Listed below are 7 crystals of four elements, each with its Young's modulus, density and bulk modulus, all calculated with PBEsol as implemented in VASP 6.6.1.

| crystal | structure | Young's modulus (GPa) | density (g/cm³) | bulk modulus (GPa) |
|---|---|---|---|---|
| Li2MoGeO6 | R-3 | 264.9 | 4.87 | 162.1 |
| Al2GaSbAs2 | Imm2 | 92.0 | 4.42 | 64.6 |
| CaCdAsI | Pmm2 | 10.9 | 3.95 | 24.3 |
| ZrHfTi2N4 | Pmmm | 443.8 | 8.27 | 282.5 |
| LiZnPtSn | F-43m | 80.6 | 10.25 | 109.1 |
| CsK2La3S6 | C2/m | 56.3 | 3.84 | 40.3 |
| Be2SiSnAs4 | I-4 | 119.6 | 4.74 | 73.7 |

Within this set, the highest density belongs to LiZnPtSn (10.25 g/cm³), while the lowest density is found for CsK2La3S6 (3.84 g/cm³). In general, the density increases with the bulk modulus, although the correspondence is not strict. One departure concerns Li2MoGeO6 and LiZnPtSn. With a bulk modulus of 162.1 GPa, Li2MoGeO6 exceeds LiZnPtSn (109.1 GPa), while its density, at 4.87 g/cm³, is lower than that of LiZnPtSn, at 10.25 g/cm³.